The 7 crystals that contain antimony in the table below were treated with PBE in VASP 6.6.1, and their calculated density, elastic constant C13 and elastic constant C33 are listed.

| crystal | density (g/cm³) | C13 (GPa) | C33 (GPa) |
|---|---|---|---|
| K3Sb (P6_3/mmc) | 2.25 | 3.70 | 26.9 |
| AlSb (R-3m) | 5.34 | 56.72 | 51.0 |
| Al4GaInSb6 (P3m1) | 4.54 | 23.55 | 92.6 |
| Al4SbAsP2 (P-42m) | 3.22 | 49.80 | 104.6 |
| AlBSbP (R3m) | 3.99 | 34.55 | 198.0 |
| Zr2Rh2BiSb (R3m) | 9.18 | 91.24 | 204.2 |
| InNi4Sb (P-6m2) | 9.26 | 68.70 | 265.1 |

Crystals with a higher density generally have a higher elastic constant C13 as well. This tendency is not without exceptions. Al4GaInSb6 has a higher density than Al4SbAsP2 (4.54 g/cm³ against 3.22 g/cm³), yet its elastic constant C13 is lower (23.55 GPa against 49.80 GPa). InNi4Sb shows the highest density (9.26 g/cm³) and K3Sb the lowest (2.25 g/cm³). Crystals that contain aluminium, of which there are 4, show a mean density of 4.27 g/cm³, against 6.90 g/cm³ for the rest of the table.